Here 12 point defects in crystals that contain carbon are listed with change in volume per atom and density of states near the Fermi level. These values were calculated in the unnamed plane-wave code with PBEsol.

| crystal | crystal structure | defect | change in volume (%) | DOS within 0.4 eV of the Fermi level (states/eV per atom) |
|---|---|---|---|---|
| Ga2Mo2C | P6_3/mmc | 25% V | −2.659 | 0.46 |
| Nb2GaC | P6_3/mmc | Ti-doped, cell of 32 atoms | −0.452 | 0.39 |
| Hf2TiNbC4 | C2/m | N-doped, cell of 32 atoms | −0.322 | 0.25 |
| Ti3Nb2CN4 | Cm | 25% Ta | −0.018 | 0.40 |
| Si3Ge2C | Cm | 25% As | 0.491 | 0.19 |
| TiWPC | R3m | Cl-doped, cell of 28 atoms | 1.022 | 0.47 |
| Hf2Ti4C3N3 | Cm | F-doped, cell of 24 atoms | 1.060 | 0.35 |
| HfTiCN | R-3m | 25% B | 1.396 | 0.36 |
| Nb2AlC | P6_3/mmc | Pb-doped, cell of 32 atoms | 1.468 | 0.37 |
| HfTiSiC | Pm | In-doped, cell of 32 atoms | 2.058 | 0.44 |
| TiNbCN | R3m | 14.3% Cl | 3.716 | 0.41 |
| Zr3Al4C6 | R-3m | 16.7% P | 6.548 | 0.21 |

In this table the change in volume per atom and the density of states near the Fermi level show no clear relation.